Outward shift of the neighbours and density of states near the Fermi level of point defects in crystals that contain copper

Here we turn to 9 point defects in crystals that contain copper, whose outward shift of the neighbours and density of states near the Fermi level were calculated with PBEsol. All calculations were made in the unnamed plane-wave code, and the table below sets out the results.

\begin{tabular}{lrrrr}
\hline
crystal & crystal structure & defect & mean outward shift of neighbours (Å) & DOS within 0.4 eV of the Fermi level (states/eV per atom) \\
\hline
YCu & CsCl type & Cu-on-Y antisite, cell of 32 atoms & 0.06 & 0.71 \\
Zn2NiCu & Pmmm & Ni vacancy, cell of 31 atoms & -0.01 & 0.38 \\
TiAl2NiCu4 & Pmmm & Ni-on-Al antisite (next to 2 Al, 8 Cu and 2 Ti), cell of 32 atoms & -0.04 & 0.62 \\
Al5NiCu & R3m & Ni-on-Cu antisite, cell of 28 atoms & -0.02 & 0.40 \\
CuPd2Sn & Pmmm & Cu vacancy (next to 8 Pd and 4 Sn), cell of 31 atoms & -0.01 & 0.44 \\
Hf2Cu & I4/mmm & Hf-on-Cu antisite, −0.8\% biaxial strain in the (001) plane, cell of 27 atoms & 0.03 & 0.78 \\
Sc3AlCu2 & P4/mmm & Sc vacancy (8-fold site), cell of 23 atoms & 0.03 & 0.73 \\
Al5Cu4Ag & Cm & Al-on-Cu antisite (next to 7 Al and 4 Cu), cell of 30 atoms & 0.06 & 0.23 \\
CoCuSn2 & P-3m1 & Sn-on-Cu antisite, cell of 36 atoms & 0.13 & 0.58 \\
\hline
\end{tabular}

- If one sorts the table by outward shift of the neighbours, the density of states near the Fermi level shows no clear pattern along the list.
- Of all the crystals in the table, the Sn-on-Cu antisite in CoCuSn2 has the largest outward shift of the neighbours, 0.13 Å, and the Ni-on-Al antisite in TiAl2NiCu4 the smallest, -0.04 Å.
- Averaged over the 3 crystals that contain nickel, the outward shift of the neighbours comes to -0.02 Å, compared with 0.05 Å for the rest.